Calculated mean nearest-neighbour distance and Debye temperature for crystals of three elements

Below are 11 crystals of three elements. For each, the mean nearest-neighbour distance and Debye temperature are given. The values come from SevenNet-0 calculations in SevenNet 0.13.0.

```
crystal            mean nearest-neighbour distance (Å)  elastic Debye temperature (K)
Ge2Se3S (C2)                                    2.3304                         156.30
ThPd2Ge2 (I4/mmm)                               2.6700                         172.58
Sr4Sb2O (I4/mmm)                                2.8643                         195.24
TaNbW2 (F-43m)                                  2.8088                         212.56
HfTiSe4 (Pc)                                    2.5625                         217.39
Bi2SeO6 (Ccce)                                  1.9795                         269.32
FeCoPd2 (Pmmm)                                  2.6568                         277.39
Al7Sb2P5 (R3m)                                  2.4027                         354.90
HfGeO4 (P4/nbm)                                 1.8740                         444.36
Sc2CdO4 (spinel)                                2.1495                         463.56
MgTiO3 (R-3c)                                   1.9782                         729.75
```

In most cases a higher Debye temperature goes with a smaller mean nearest-neighbour distance. This is a tendency, not a law. Not every pair fits. For TaNbW2 the Debye temperature is 212.56 K and the mean nearest-neighbour distance is 2.8088 Å. For Ge2Se3S they are 156.30 K and 2.3304 Å. The mean nearest-neighbour distance of TaNbW2 is larger, although its Debye temperature is higher. Sr4Sb2O has the largest mean nearest-neighbour distance in the table, 2.8643 Å. HfGeO4 has the smallest mean nearest-neighbour distance, 1.8740 Å.